### Computed Fermi velocity and volume per atom of crystals of two elements

This table gives the Fermi velocity and volume per atom of 12 crystals of two elements. Every value was computed with WC using Quantum ESPRESSO 7.5.

| crystal | mean Fermi velocity (×10⁵ m/s) | volume per atom (Å³) |
|---|---|---|
| LaZn (CsCl type) | 4.301 | 25.1 |
| LiAg (CsCl type) | 10.209 | 15.1 |
| LaAg (CsCl type) | 4.702 | 26.5 |
| Hf2Zn (I4/mmm) | 3.877 | 19.1 |
| ZnAu (CsCl type) | 14.568 | 15.4 |
| NbAg (P4/mmm) | 5.112 | 16.9 |
| ZnAg (CsCl type) | 14.597 | 15.3 |
| AuSn2 (fluorite) | 9.543 | 25.0 |
| ZnCu (CsCl type) | 12.924 | 12.3 |
| AgRe2 (Fmmm) | 6.601 | 15.6 |
| ZrOs (CsCl type) | 9.333 | 17.2 |
| InRh (CsCl type) | 3.832 | 16.3 |

Crystals with a higher Fermi velocity mostly have a smaller volume per atom, though there are exceptions. For AuSn2 (Fermi velocity 9.543 ×10⁵ m/s, volume per atom 25.0 Å³) and InRh (Fermi velocity 3.832 ×10⁵ m/s, volume per atom 16.3 Å³), the tendency fails: the higher Fermi velocity belongs to AuSn2, yet its volume per atom is larger. The comparison of LaAg with Hf2Zn runs against the tendency too: Fermi velocity is 4.702 ×10⁵ m/s for LaAg and 3.877 ×10⁵ m/s for Hf2Zn, so LaAg has the higher Fermi velocity, but volume per atom is 26.5 Å³ for LaAg and 19.1 Å³ for Hf2Zn, which makes it larger for LaAg.